# Results for films with (11-20) faces: mean nearest-neighbour distance, band gap and ionisation energy

For 15 films with (11-20) faces, we calculated the mean nearest-neighbour distance, band gap and ionisation energy with PBE, using Quantum ESPRESSO 7.5. The results are collected in the following table.

| crystal | crystal structure | film | mean nearest-neighbour distance (Å) | band gap (eV) | ionisation energy (eV) |
|---|---|---|---|---|---|
| ZnBeO2(11-20) | P3m1 | 5.9 Å | 1.6503 | 2.571 | 6.14 |
| Zn2SeS(11-20) | P3m1 | 7.9 Å | 2.3348 | 2.332 | 6.02 |
| Zn3Se2S(11-20) | P3m1 | 4.0 Å | 2.3366 | 2.537 | 5.93 |
| AlN(11-20) | wurtzite | 6.3 Å | 1.8304 | 2.751 | 5.82 |
| In5As3P2(11-20) | R3m | 8.6 Å | 2.5980 | 0.937 | 5.02 |
| CuAuI2(11-20) | P3m1 | 4.4 Å | 2.5689 | 1.663 | 4.95 |
| Pb2TeSe(11-20) | R-3m | 9.0 Å | 2.9401 | 1.048 | 4.79 |
| ZnHgBiBr(11-20) | P3m1 | 7.0 Å | 2.6906 | 0.656 | 4.73 |
| LiBC(11-20) | P6_3/mmc | 8.2 Å | 1.7500 | 1.228 | 4.58 |
| In2BiSb(11-20) | R3m | 7.2 Å | 2.8976 | 0.238 | 4.38 |
| SrCaCu2Sb2(11-20) | P-3m1 | 6.8 Å | 2.7525 | 0.307 | 3.96 |
| LaYO3(11-20) | P3m1 | 5.7 Å | 2.1988 | 2.439 | 3.84 |
| NaYO2(11-20) | R-3m | 5.1 Å | 2.2500 | 1.884 | 3.84 |
| Sr2AgAuBi2(11-20) | P-6m2 | 4.9 Å | 2.9213 | 0.578 | 3.82 |
| Na3Li3Sb2(11-20) | P3m1 | 5.1 Å | 2.8274 | 0.431 | 2.46 |

In most cases, the crystal with the larger band gap has the smaller mean nearest-neighbour distance. Zn3Se2S(11-20) and LiBC(11-20) go against this tendency. With a band gap of 2.537 eV, Zn3Se2S(11-20) is above LiBC(11-20) (1.228 eV), while the mean nearest-neighbour distance of Zn3Se2S(11-20), 2.3366 Å, is larger than that of LiBC(11-20), 1.7500 Å. Although ZnBeO2(11-20) and Zn3Se2S(11-20) are close in band gap, at 2.571 eV and 2.537 eV, their mean nearest-neighbour distance is quite different (1.6503 Å and 2.3366 Å).